### Surface energy, maximum atomic spin moment and density of states near the Fermi level, computed for films with (10-10) faces

This table lists surface energy, maximum atomic spin moment and density of states near the Fermi level for 8 films with (10-10) faces, all calculated with PBEsol in VASP.

| crystal | crystal structure | film | surface energy (J/m²) | max. spin moment of an atom (μB) | DOS within 0.2 eV of the Fermi level (states/eV per atom) |
|---|---|---|---|---|---|
| InNi3(10-10) | P6_3/mmc | 4.6 Å | 1.53 | 0.395 | 1.310 |
| Co2Cu(10-10) | P-3m1 | 8.5 Å | 2.59 | 1.793 | 0.890 |
| Mn3FeTe4(10-10) | P-3m1 | 3.5 Å | 0.66 | 3.707 | 0.796 |
| FePd(10-10) | R-3m | 5.4 Å | 2.00 | 3.008 | 0.937 |
| CrSb(10-10) | NiAs type | 13.7 Å | 1.17 | 2.978 | 0.516 |
| CoCu(10-10) | NiAs type | 8.5 Å | 2.05 | 1.658 | 0.958 |
| MnBi(10-10) | NiAs type | 3.7 Å | 0.76 | 3.516 | 0.496 |
| CoRh(10-10) | R-3m | 5.3 Å | 2.63 | 1.919 | 1.663 |

There's a general trend here: the higher the density of states near the Fermi level, the higher the surface energy, more or less. InNi3(10-10) and Co2Cu(10-10) don't follow the trend. The density of states near the Fermi level of InNi3(10-10) is 1.310 states/eV per atom, that of Co2Cu(10-10) 0.890 states/eV per atom, yet InNi3(10-10) has the lower surface energy: 1.53 J/m² against 2.59 J/m². Averaged over the 3 crystals that contain cobalt, density of states near the Fermi level comes to 1.170 states/eV per atom. For all the others it's 0.811 states/eV per atom.